Below we give the density and volume per atom for 6 crystals that contain phosphorus, as calculated with PET-OMat-S in UPET. We obtain the mean atomic mass from the chemical formula, not from the calculations.

```
crystal    structure  mean atomic mass (u)  density (g/cm³)  volume per atom (Å³)
Al3BP4            Cc                  27.0            2.443                18.321
Ga3PN2        Cmc2_1                  44.7            5.188                14.304
B4As2PN          R3m                  29.8            4.306                11.477
AlGa2As2P         Cm                  57.9            4.232                22.709
Gd2GaAu2P      P-6m2                 134.9           10.349                21.637
PdP2            C2/c                  56.1            5.437                17.142
```

The highest density belongs to Gd2GaAu2P (10.349 g/cm³) and the lowest density to Al3BP4 (2.443 g/cm³). The mean atomic mass and the density follow a common trend: where the mean atomic mass is higher, the density is usually higher too. AlGa2As2P and Ga3PN2 illustrate a departure: the mean atomic mass is 57.9 u for AlGa2As2P and 44.7 u for Ga3PN2, but the density of AlGa2As2P (4.232 g/cm³) is lower than that of Ga3PN2 (5.188 g/cm³). AlGa2As2P contains heavier atoms than Ga3PN2 yet has the lower density. The reason is the space each atom occupies, 22.709 Å³ for AlGa2As2P against 14.304 Å³ for Ga3PN2, because density is the mean atomic mass divided by this volume.